**Poisson's ratio and elastic constant C44 across crystals with the bcc structure**

The table lists the Poisson's ratio and elastic constant C44 of 9 crystals with the bcc structure. All values were calculated with PET-OMat-S in UPET 0.3.1.

```
crystal  Poisson's ratio  C44 (GPa)
Fe                 0.228       98.9
Cr                 0.258       95.5
Sr                 0.288       12.7
Mo                 0.305       93.2
K                  0.314        2.4
Sb                 0.372       18.6
Ta                 0.413       38.4
Rb                 0.432        1.1
V                  0.465        1.2
```

As a rule, a higher elastic constant C44 comes with a lower Poisson's ratio here, with some exceptions. Ta and Sr run the other way. The elastic constant C44 of Ta, at 38.4 GPa, is higher than the 12.7 GPa of Sr, yet the Poisson's ratio of Ta is higher, at 0.413 against 0.288.